Calculated volume per atom, effective electron mass and band gap for crystals that contain magnesium

This report covers 13 crystals that contain magnesium. Their volume per atom, effective electron mass and band gap were obtained from PBE calculations carried out with VASP.

| crystal | structure | volume per atom (Å³) | electron mass (mₑ) | band gap (eV) |
|---|---|---|---|---|
| MgHfTa2O8 | P2 | 11.8 | 1.35 | 3.901 |
| K2MgZrO4 | F-43m | 22.4 | 0.50 | 1.967 |
| Mg2Zn2TeS3 | P3m1 | 23.9 | 0.18 | 0.372 |
| MgAgAsS3 | Cc | 22.6 | 0.54 | 2.041 |
| MgZn7O8 | R3m | 12.4 | 0.15 | 0.783 |
| Mg2Zn4SeS5 | P3m1 | 21.7 | 0.18 | 1.775 |
| Ba2MgF6 | P-3m1 | 17.3 | 0.50 | 5.157 |
| Mg2Zn3O5 | C2/m | 10.0 | 0.24 | 1.593 |
| Mg4TeSeS2 | R3m | 26.6 | 0.23 | 1.343 |
| MgGeC2N4 | C2/m | 12.4 | 0.38 | 0.987 |
| Mg2ZnO3 | P-6m2 | 11.5 | 0.29 | 1.841 |
| MgZn4Cd3Se8 | P3m1 | 26.3 | 0.09 | 0.881 |
| Mg3TeSeS | Imm2 | 27.8 | 0.22 | 1.879 |

There is a tendency in the table: a larger band gap mostly comes with a larger effective electron mass. An example that breaks the trend is Mg3TeSeS, which has a larger band gap than MgGeC2N4 (1.879 eV and 0.987 eV) but an effective electron mass that is smaller (0.22 mₑ and 0.38 mₑ). Averaged over the 6 crystals that contain zinc, the effective electron mass is 0.19 mₑ. For the remaining crystals the average is 0.53 mₑ. Among these crystals, MgZn4Cd3Se8 has the smallest effective electron mass, 0.09 mₑ, while MgHfTa2O8 has the largest effective electron mass, 1.35 mₑ.